## A look at defect formation energy and maximum gap near the Fermi level in silicon vacancies

For 10 silicon vacancies, we calculated the defect formation energy and maximum gap near the Fermi level. The calculations used r2SCAN and were carried out in VASP.

```
crystal,crystal structure,defect,defect formation energy (eV),max. gap near the Fermi level (eV)
TiSiO4,F-43m,"Si vacancy, cell of 23 atoms",17.66,3.6
Th2SiGeO8,I-4m2,"Si vacancy, cell of 47 atoms",16.15,3.8
Si2GeN4,Imma,"Si vacancy (4-fold site), cell of 55 atoms",10.75,1.7
SiGe3O8,C2/m,"Si vacancy, cell of 47 atoms",15.59,2.7
LuScSi2O7,C2,"Si vacancy, cell of 32 atoms",15.63,3.4
TiSiC2,Cm,"Si vacancy (site 4 of 5), cell of 39 atoms",6.03,0.5
Tl2HgSiTe4,I-42m,"Si vacancy, cell of 31 atoms",1.95,0.8
Zn2Si2GeO8,C2/m,"Si vacancy, cell of 25 atoms",12.72,2.5
Si3GeO8,Cmmm,"Si vacancy (site 2 of 2), cell of 23 atoms",15.05,4.4
Si3SnO8,Immm,"Si vacancy (site 1 of 2), cell of 47 atoms",13.72,4.3
```

The Si vacancy in Si3GeO8 has the largest maximum gap near the Fermi level in the table. The smallest belongs to the Si vacancy in TiSiC2. The defect formation energy and the maximum gap near the Fermi level mostly move together. A higher defect formation energy usually comes with a larger maximum gap near the Fermi level. The Si vacancy in TiSiO4 and the Si vacancy in Si3GeO8 go against this tendency. The Si vacancy in TiSiO4 has the higher defect formation energy, 17.66 eV against 15.05 eV. Yet its maximum gap near the Fermi level is smaller, 3.6 eV against 4.4 eV.